Formation energy and minimum direct gap of crystals of space group R-3m

Given below are formation energy and minimum direct gap of 11 crystals of space group R-3m, as calculated with PBE using Quantum ESPRESSO 7.5. The mean atomic mass column is fixed by composition and is not a result of the calculations.

```
crystal    formation energy (eV/atom)  minimum direct gap (eV)  mean atomic mass (u)
LiScF4                         -3.494                     6.06                  21.3
K4NaCl5                        -1.955                     4.95                  35.7
Mg6ZnO7                        -2.490                     3.40                  23.1
LaAgO2                         -2.202                     3.16                  69.7
YAlN2                          -1.247                     2.14                  36.0
MgZrN2                         -1.380                     2.08                  35.9
ZnSnN2                          0.329                     0.65                  53.0
Pb8TeSeS6                      -0.530                     0.52                 128.5
YIn3N4                         -0.206                     0.49                  61.2
SnPb4Se5                       -0.541                     0.24                 134.2
TlSbTe2                        -0.232                     0.18                 145.3
```

A tendency is seen: as the formation energy rises, the minimum direct gap mostly falls. Against this trend, the minimum direct gap of ZnSnN2 (0.65 eV) is larger than that of SnPb4Se5 (0.24 eV), even though the formation energy of ZnSnN2 (0.329 eV/atom) is higher than that of SnPb4Se5 (-0.541 eV/atom). ZnSnN2 has the highest formation energy in the table, at 0.329 eV/atom. LiScF4 has the lowest, at -3.494 eV/atom. The 4 crystals that contain nitrogen have a mean formation energy of -0.626 eV/atom, the others a mean of -1.635 eV/atom.